For 10 crystals that contain oxygen we calculated the band gaps with SCAN, using VASP. The results are collected in the table below. Structural relaxation was done separately, with LDA, ahead of the calculations reported here. Do not count the mean atomic mass among the computed results. It is fixed by the formula.

| crystal | structure | band gap (eV) | mean atomic mass (u) |
|---|---|---|---|
| TaPb2BiO6 | P4/mmm | 0.00 | 90 |
| HfSn3O8 | C2/m | 2.75 | 55 |
| Ba2SrCaSn4O12 | I4/mmm | 2.21 | 53 |
| GaIn3O6 | R3 | 2.12 | 51 |
| BaSrNb2O6 | P4/mmm | 0.00 | 51 |
| SnO2 | P2_13 | 2.71 | 50 |
| Li2NbOsO6 | R3 | 0.00 | 39 |
| Sr2NbAlO6 | P4/mmm | 0.79 | 39 |
| NiHO2 | Cmcm | 0.00 | 23 |
| LiAlO2 | R-3m | 7.70 | 16 |

Splitting the table by whether the crystals contain niobium gives a mean band gap of 0.26 eV for those 3 crystals and 2.50 eV for the rest. In this table, mean atomic mass and band gap show no clear relation to each other.